Data set on point defects in crystals that contain selenium, with maximum gap near the Fermi level and maximum atomic spin moment

For 7 point defects in crystals that contain selenium, maximum gap near the Fermi level and maximum atomic spin moment were calculated with PBE in SIESTA and are given in the table.

<table>
<tr><th>crystal</th><th>crystal structure</th><th>defect</th><th>max. gap near the Fermi level (eV)</th><th>max. spin moment of an atom (μB)</th></tr>
<tr><td>Mo3Se2S4</td><td>–</td><td>I-doped, sheet, cell of 27 atoms</td><td>1.098</td><td>0.5</td></tr>
<tr><td>MnZn4Se5</td><td>R3m</td><td>6.67% Br</td><td>0.227</td><td>4.3</td></tr>
<tr><td>BiSbSe3</td><td>–</td><td>25% Mn, sheet</td><td>0.383</td><td>3.9</td></tr>
<tr><td>LiInSe2</td><td>Pna2_1</td><td>In vacancy, cell of 31 atoms</td><td>1.347</td><td>0.4</td></tr>
<tr><td>BaTiH2Se2</td><td>Pmm2</td><td>Cl-doped, cell of 24 atoms</td><td>0.680</td><td>0.3</td></tr>
<tr><td>WSe2</td><td>–</td><td>W-on-Se antisite, sheet, cell of 36 atoms</td><td>0.868</td><td>1.3</td></tr>
<tr><td>MnSe</td><td>R-3m</td><td>Se vacancy, cell of 27 atoms</td><td>0.600</td><td>4.4</td></tr>
</table>

The largest maximum gap near the Fermi level was found for the In vacancy in LiInSe2, at 1.347 eV. The smallest maximum gap near the Fermi level was that of MnZn4Se5 with 6.67% Br, at 0.227 eV. A tendency showed between maximum gap near the Fermi level and maximum atomic spin moment: as one rose, the other mostly fell. Against this tendency, I-doped Mo3Se2S4 had a larger maximum gap near the Fermi level than Cl-doped BaTiH2Se2 (1.098 eV and 0.680 eV) but a larger maximum atomic spin moment (0.5 μB and 0.3 μB).